Below are the surface energy and mean nearest-neighbour distance for 18 films that contain silicon. I obtained every value from PET-MAD-S 1.6 calculations run in UPET.

| crystal | crystal structure | film | surface energy (J/m²) | mean nearest-neighbour distance (Å) |
|---|---|---|---|---|
| SrSi2(11-20) | R-3m | 3.9 Å | 0.78 | 2.5198 |
| RuSi(001) | P2_13 | 11.8 Å | 2.33 | 2.3978 |
| TiTaSiGe(100) | Pmn2_1 | 3.5 Å | 1.79 | 2.5192 |
| Cd3Os4Si3(100) | C2/m | 14.0 Å | 1.29 | 2.5146 |
| Ti2SiSn(100) | Pmn2_1 | 5.7 Å | 1.59 | 2.6257 |
| NbWSi4(010) | P2_1/m | 6.9 Å | 2.20 | 2.5721 |
| Cu3Si(100) | I4/mmm | 3.6 Å | 1.47 | 2.4124 |
| TiNbSi4(100) | Amm2 | 5.3 Å | 2.24 | 2.4737 |
| HfCo2Si2(100) | I4/mmm | 9.3 Å | 2.87 | 2.3246 |
| Pt2SiSn(100) | Pmn2_1 | 5.4 Å | 1.31 | 2.4543 |
| TaWSi2Ge2(010) | Amm2 | 4.6 Å | 1.82 | 2.5833 |
| Si5C3(010) | Cm | 6.4 Å | 1.31 | 1.7890 |
| HfSi(010) | Pnma | 7.6 Å | 2.05 | 2.5363 |
| ZrTiSi3Ge(100) | C2 | 4.3 Å | 1.34 | 2.4949 |
| TiSi2(010) | Fddd | 8.3 Å | 2.04 | 2.4909 |
| ZrHfSi4(100) | Pmma | 5.5 Å | 1.81 | 2.5128 |
| TaWSi4(100) | C2/m | 12.0 Å | 2.04 | 2.5565 |
| HfPtSi2(010) | Pmc2_1 | 20.4 Å | 3.00 | 2.5368 |

I see no clear relation between surface energy and mean nearest-neighbour distance in this table. I find the largest mean nearest-neighbour distance for Ti2SiSn(100), at 2.6257 Å, and the smallest mean nearest-neighbour distance for Si5C3(010), at 1.7890 Å.